Band gaps across crystals that contain germanium

Listed are 12 crystals that contain germanium with their band gaps, as calculated with TASK in GPAW 26.7.0. All structures had been relaxed with r2SCAN before these calculations. The mean atomic mass column follows directly from each formula and was not calculated.

| crystal | structure | mean atomic mass (u) | band gap (eV) |
|---|---|---|---|
| GeSe | rock salt | 76 | 0.3 |
| SiGe2 | P3m1 | 58 | 1.1 |
| Ge8Te3Se2S3 | C2/m | 76 | 0.3 |
| SiGe | zinc blende | 50 | 1.1 |
| HfGeO4 | P4/nbm | 53 | 5.4 |
| Si3Ge2 | C2/m | 46 | 1.0 |
| Ti2SiGeO8 | I-4 | 27 | 3.2 |
| Si3Ge | P3m1 | 39 | 0.9 |
| Cu2HgGeS4 | I-4 | 66 | 0.8 |
| GeO2 | Pbcn | 35 | 3.5 |
| ZrGeO4 | P4/nbm | 38 | 4.8 |
| TiGe2SnO6 | Fm-3m | 41 | 2.7 |

The mean atomic mass and the band gap largely run against each other: a higher mean atomic mass usually comes with a smaller band gap. The trend does not hold for HfGeO4 and Si3Ge. With 53 u against 39 u, the mean atomic mass of HfGeO4 is higher, while its band gap, 5.4 eV against 0.9 eV, is larger. Separating the 5 crystals that contain oxygen gives a mean band gap of 3.9 eV for them and 0.8 eV for the rest.

Not all of these crystals are necessarily possible to make. Calculations like these do not decide this, and some exist only on paper.